We ran MACE-MPA-0 in MACE 0.3.16 on 14 crystals of two elements. What came out is the mean nearest-neighbour distance and density you see in the table. The mean atomic mass is here for reference. It's fixed by the formula, not computed.

| crystal | mean nearest-neighbour distance (Å) | density (g/cm³) | mean atomic mass (u) |
|---|---|---|---|
| CuPt (Amm2) | 2.6035 | 14.624 | 129 |
| Ni3Pd2 (Immm) | 2.5085 | 10.042 | 78 |
| Ag6Mo (Fm-3m) | 2.8958 | 8.983 | 106 |
| CoCu (Pmm2) | 2.4833 | 8.894 | 61 |
| Ni2Ge (P-62m) | 2.4102 | 8.815 | 63 |
| Fe3Co (Fm-3m) | 2.4821 | 7.987 | 57 |
| SmGd (NiAs type) | 3.5804 | 7.705 | 154 |
| FeAs2 (Pnnm) | 2.3311 | 7.648 | 69 |
| Fe2B (I4/mcm) | 2.1475 | 7.514 | 41 |
| Nb5N6 (P6_3/mcm) | 2.1679 | 7.324 | 50 |
| SnTe2 (CdI2 type) | 3.0522 | 6.615 | 125 |
| Sn2O3 (P2_1/c) | 2.1049 | 6.508 | 57 |
| ScF3 (ReO3 type) | 2.0385 | 2.498 | 25 |
| Na3P (ReO3 type) | 2.7367 | 1.012 | 25 |

Which crystal has the largest mean nearest-neighbour distance? That's SmGd, at 3.5804 Å. The smallest belongs to ScF3, at 2.0385 Å. Put the mean nearest-neighbour distance next to the mean atomic mass. Mostly, when one goes up, so does the other. The trend isn't perfect. Compare Na3P with FeAs2. Mean nearest-neighbour distance: 2.7367 Å and 2.3311 Å. Mean atomic mass: 25 u and 69 u. So Na3P has the larger mean nearest-neighbour distance, but its mean atomic mass is lower.